The table below lists the surface energy and density of states near the Fermi level of 7 films with (101) faces that contain phosphorus, all calculated with PBEsol in Quantum ESPRESSO 7.5.

```json
[
  {"crystal": "Hf4NiP(101)", "crystal structure": "P4/mcc", "film": "8.0 Å", "surface energy (J/m²)": 2.07, "DOS within 0.2 eV of the Fermi level (states/eV per atom)": 0.938},
  {"crystal": "Zr4AuP(101)", "crystal structure": "P4/mcc", "film": "8.3 Å", "surface energy (J/m²)": 1.80, "DOS within 0.2 eV of the Fermi level (states/eV per atom)": 1.054},
  {"crystal": "LaRu2P2(101)", "crystal structure": "I4/mmm", "film": "7.5 Å", "surface energy (J/m²)": 1.76, "DOS within 0.2 eV of the Fermi level (states/eV per atom)": 0.779},
  {"crystal": "BaRu2P2(101)", "crystal structure": "I4/mmm", "film": "7.6 Å", "surface energy (J/m²)": 1.64, "DOS within 0.2 eV of the Fermi level (states/eV per atom)": 0.771},
  {"crystal": "BaMn2P2(101)", "crystal structure": "I4/mmm", "film": "10.8 Å", "surface energy (J/m²)": 1.36, "DOS within 0.2 eV of the Fermi level (states/eV per atom)": 0.695},
  {"crystal": "SrCo2P2(101)", "crystal structure": "I4/mmm", "film": "7.1 Å", "surface energy (J/m²)": 1.29, "DOS within 0.2 eV of the Fermi level (states/eV per atom)": 0.513},
  {"crystal": "TaP4(101)", "crystal structure": "P4/mmm", "film": "8.1 Å", "surface energy (J/m²)": 1.01, "DOS within 0.2 eV of the Fermi level (states/eV per atom)": 0.558}
]
```

The surface energy ranges from 1.01 J/m² for TaP4(101) up to 2.07 J/m² for Hf4NiP(101). In general, a higher surface energy goes along with a higher density of states near the Fermi level in this set. Hf4NiP(101) and Zr4AuP(101) go against this: Hf4NiP(101) has the higher surface energy of the two (2.07 J/m² against 1.80 J/m²), yet its density of states near the Fermi level is lower (0.938 states/eV per atom against 1.054 states/eV per atom).